Results for crystals that contain germanium: volume per atom and density of states near the Fermi level

Calculated quantities: volume per atom and density of states near the Fermi level. Set: 14 crystals that contain germanium. Method: PBEsol. Program: VASP 6.6.1. The mean atomic mass follows from the chemical formula and is therefore not an output of the calculations.

| crystal | structure | volume per atom (Å³) | DOS within 0.2 eV of the Fermi level (states/eV per atom) | mean atomic mass (u) |
|---|---|---|---|---|
| GePb | P3m1 | 26.474 | 0.4 | 140 |
| Ta3SiGe5 | C2 | 15.574 | 0.4 | 104 |
| ScNbGe2Te2 | P4mm | 20.207 | 0.4 | 90 |
| Hf2Si3Ge | C2 | 16.100 | 0.3 | 86 |
| Pd2SiGe | Pmma | 14.670 | 0.2 | 78 |
| ZrPdSiGe | Pm | 16.668 | 0.5 | 75 |
| FeGe2 | I4/mcm | 13.744 | 0.5 | 67 |
| Ba2GePbO6 | P4/mmm | 13.776 | 0.3 | 65 |
| CoNiSiGe | Pmn2_1 | 12.231 | 0.3 | 55 |
| YNi2GeB2 | I4/mmm | 12.894 | 0.3 | 50 |
| TiSiGe | Fdd2 | 14.632 | 0.4 | 50 |
| Si2Ge5C3 | Cm | 13.898 | 0.3 | 46 |
| GeC | NiAs type | 10.458 | 0.3 | 42 |
| VGeN2 | R-3m | 9.806 | 0.5 | 38 |

Crystals with a higher mean atomic mass mostly have a larger volume per atom as well. The tendency does not hold for FeGe2 compared with TiSiGe. Although the mean atomic mass of FeGe2 is higher (67 u against 50 u), its volume per atom, 13.744 Å³, is smaller than the 14.632 Å³ of TiSiGe. Of all entries, GePb has the largest volume per atom, 26.474 Å³, and VGeN2 the smallest, 9.806 Å³.

It cannot be concluded from these calculations that all of these crystals can be made. Some exist only on paper.